The table below lists the change in volume per atom and distance to the site's neighbours of 9 point defects in crystals that contain scandium, calculated with SevenNet-0 in SevenNet 0.13.0.

```
crystal     crystal structure                      defect  change in volume (%)  mean distance to neighbours (Å)
YSc2AlN4                 Pmmm   S-doped, cell of 32 atoms                 2.985                           2.4454
LuScSi2O7                  C2   F-doped, cell of 33 atoms                 1.977                           2.0457
ScFeBi2O6                  R3  Sn-doped, cell of 40 atoms                 1.300                           2.0903
Sc2Si2O7                 C2/m  Lu-doped, cell of 33 atoms                 1.103                           2.2265
Y2ScInN4                 Pmmm   C-doped, cell of 32 atoms                 0.068                           2.3825
Sc2Al3GaN6               Amm2   O-doped, cell of 24 atoms                 0.052                           2.2004
YScN2                    P3m1                    11.1% Zr                -1.126                           2.3010
SrScB4C4                 P4/m  Nb-doped, cell of 40 atoms                -1.236                           2.6619
Sc2ZnO4                   R3m  Ti-doped, cell of 28 atoms                -1.520                           2.0722
```

Among these crystals, the distance to the site's neighbours is largest for Nb-doped SrScB4C4 (2.6619 Å) and smallest for F-doped LuScSi2O7 (2.0457 Å). For the crystals considered here, the distance to the site's neighbours and the change in volume per atom vary largely independently of each other. Sn-doped ScFeBi2O6 and Ti-doped Sc2ZnO4 have nearly the same distance to the site's neighbours (2.0903 Å and 2.0722 Å), yet their change in volume per atom differs clearly (1.300 % against -1.520 %).